Calculations with r2SCAN+D4 in VASP gave the density, band gap and volume per atom of 13 crystals that contain hydrogen, which are collected in the table. Mean atomic masses follow from the formulas alone and are not part of the computed results.

```
crystal,density (g/cm³),band gap (eV),volume per atom (Å³),mean atomic mass (u)
CdH2O2 (P3m1),4.73,1.720,10.291,29.3
Li4H4SeSO10 (P1),2.43,5.162,10.366,15.1
InHO2 (Pmn2_1),6.16,2.601,9.968,37.0
SrHF (half-Heusler),3.66,4.913,16.272,35.9
CsKH2F4 (I422),3.24,7.306,16.020,31.3
Cd3H4O5 (P-3m1),5.55,1.426,10.509,35.1
Li2H2SO5 (P2_1),2.15,6.621,9.902,12.8
H4C4NO (C2/c),1.54,2.649,8.870,8.2
LiH (rock salt),0.83,3.652,7.942,4.0
SrH2 (fluorite),3.00,1.180,16.537,29.9
NaHO (P2_1/m),2.18,3.780,10.172,13.3
NaHO (Pbcm),2.38,4.418,9.293,13.3
MgB2H8 (P4_2nm),0.98,5.789,8.326,4.9
```

- The largest volume per atom in the table is that of SrH2, at 16.537 Å³, and the smallest is that of LiH, at 7.942 Å³.
- A larger volume per atom mostly goes together with a higher mean atomic mass in this table.
- One departure from this concerns SrH2 and InHO2. Although the volume per atom of SrH2 is larger, at 16.537 Å³ against 9.968 Å³, its mean atomic mass is lower, at 29.9 u against 37.0 u.
- A nearly equal volume per atom (10.291 Å³ for CdH2O2, 10.366 Å³ for Li4H4SeSO10) does not bring an equal mean atomic mass here: the values are 29.3 u and 15.1 u.